Computed density and volume per atom for a set of crystals of space group C2/m

Listed below are density and volume per atom for 8 crystals of space group C2/m. None of the values is measured, since all come from PBEsol calculations in VASP.

| crystal | density (g/cm³) | volume per atom (Å³) |
|---|---|---|
| Sb2AsS2 | 5.5 | 23.2 |
| NiPt2Te3 | 10.7 | 21.5 |
| Ti2NbMoS8 | 4.2 | 18.0 |
| TiAl6W | 5.4 | 15.1 |
| Al2WMo | 9.2 | 15.0 |
| Al4RuOs | 8.0 | 13.7 |
| YGaO3 | 5.5 | 12.4 |
| Li2FeCoO4 | 5.0 | 7.9 |

No systematic trend links the density to the volume per atom in this set. In g/cm³, density equals 1.6605 times the mean atomic mass in u divided by the volume per atom in Å³. The density ranges from 4.2 g/cm³ for Ti2NbMoS8 to 10.7 g/cm³ for NiPt2Te3. Sb2AsS2 and TiAl6W have nearly the same density, 5.5 g/cm³ and 5.4 g/cm³. Their volumes per atom differ clearly, at 23.2 Å³ and 15.1 Å³.